# Table: density of states near the Fermi level and Fermi velocity of crystals of two elements

This table gives calculated values of the density of states near the Fermi level and Fermi velocity for 18 crystals of two elements. All calculations were carried out with r2SCAN+SOC in VASP. The crystal structures had been relaxed with r2SCAN before these calculations were carried out.

```
crystal           DOS within 0.2 eV of the Fermi level (states/eV per atom)  mean Fermi velocity (×10⁵ m/s)
LaCd (CsCl type)                                                      1.306                            2.88
PtRu (WC type)                                                        1.286                            3.58
AgW (CsCl type)                                                       1.182                            3.59
LaMg (CsCl type)                                                      1.021                            3.43
NbRe3 (Cmmm)                                                          0.918                            5.19
ThPb (I4_1/amd)                                                       0.901                            3.64
YTe (rock salt)                                                       0.571                            7.95
HfAu2 (I4/mmm)                                                        0.482                            3.17
LaIn (CsCl type)                                                      0.460                            4.09
YS (rock salt)                                                        0.439                            9.02
BePd (CsCl type)                                                      0.398                            6.22
YO (rock salt)                                                        0.394                            8.62
BAs (rock salt)                                                       0.363                           13.01
AlPd (CsCl type)                                                      0.304                           10.89
BAs (NiAs type)                                                       0.301                           11.73
LiHg (CsCl type)                                                      0.289                           12.14
HfN (rock salt)                                                       0.288                           11.05
Pt2Si (I4/mmm)                                                        0.254                            9.91
```

If the crystals are compared in pairs, the one with the higher density of states near the Fermi level usually has the lower Fermi velocity. BAs (rock salt) and Pt2Si go against this tendency. The density of states near the Fermi level is higher for BAs (rock salt) (0.363 states/eV per atom) than for Pt2Si (0.254 states/eV per atom), whereas the Fermi velocity of BAs (rock salt), 13.01 ×10⁵ m/s, is higher than that of Pt2Si, 9.91 ×10⁵ m/s. The highest density of states near the Fermi level here is that of LaCd, 1.306 states/eV per atom, and the lowest is found for Pt2Si, 0.254 states/eV per atom.